### Table of ionisation energy, band gap and electron affinity for films with (10-10) faces

Below are 8 films with (10-10) faces with their ionisation energy, band gap and electron affinity. The values come from calculations with TPSS, run in VASP 6.6.1. The crystal structures used here were relaxed beforehand with PBEsol.

| crystal | crystal structure | film | ionisation energy (eV) | band gap (eV) | electron affinity (eV) |
|---|---|---|---|---|---|
| AlN(10-10) | wurtzite | 5.4 Å | 5.673 | 2.724 | 2.950 |
| Pb3SeS2(10-10) | P-3m1 | 11.0 Å | 4.793 | 0.854 | 3.939 |
| Mg2ZnO3(10-10) | P-3m1 | 10.4 Å | 3.870 | 0.185 | 3.685 |
| SiGe3(10-10) | P6_3mc | 13.7 Å, H-capped | 4.400 | 0.689 | 3.711 |
| BaCl2(10-10) | P-62m | 20.8 Å | 6.902 | 4.834 | 2.068 |
| Ga2InN3(10-10) | – | 8 Å, In at the surface | 4.652 | 0.332 | 4.321 |
| BP(10-10) | wurtzite | 8.3 Å | 5.093 | 0.718 | 4.374 |
| GaN(10-10) | – | 8 Å, Ga at the surface | 5.598 | 1.685 | 3.912 |

A larger band gap goes with a higher ionisation energy in most cases here. Not every pair fits. For Pb3SeS2(10-10) the band gap is 0.854 eV, for BP(10-10) it is 0.718 eV, so Pb3SeS2(10-10) has the larger band gap. Its ionisation energy, 4.793 eV, is still lower than that of BP(10-10), 5.093 eV. At 4.834 eV, the band gap of BaCl2(10-10) is the largest here. The band gap of Mg2ZnO3(10-10), 0.185 eV, is the smallest.